The table below lists the volume per atom and density of 8 crystals of space group Pn-3m, calculated with SevenNet-0 in SevenNet 0.13.0. Unlike the other columns, the mean atomic mass is not a result of the calculations but is obtained from the formula of each crystal.

```
crystal,mean atomic mass (u),volume per atom (Å³),density (g/cm³)
Sn3Bi2,155,39.68,6.479
Cd3Bi2,151,34.60,7.248
Mg3Sb2,63,29.21,3.598
Zn3Sb2,88,25.99,5.617
Mg3As2,45,24.08,3.072
SiC2N4,15,21.30,1.205
Ag2O,77,18.87,6.797
Cu2O,48,13.08,6.054
```

The data suggest a general tendency: where the mean atomic mass is higher, the volume per atom is usually larger too. One departure from the trend concerns Ag2O and Mg3As2. With 77 u against 45 u, Ag2O has the higher mean atomic mass, but its volume per atom (18.87 Å³) is smaller than that of Mg3As2 (24.08 Å³). The volume per atom ranges from 13.08 Å³ for Cu2O to 39.68 Å³ for Sn3Bi2.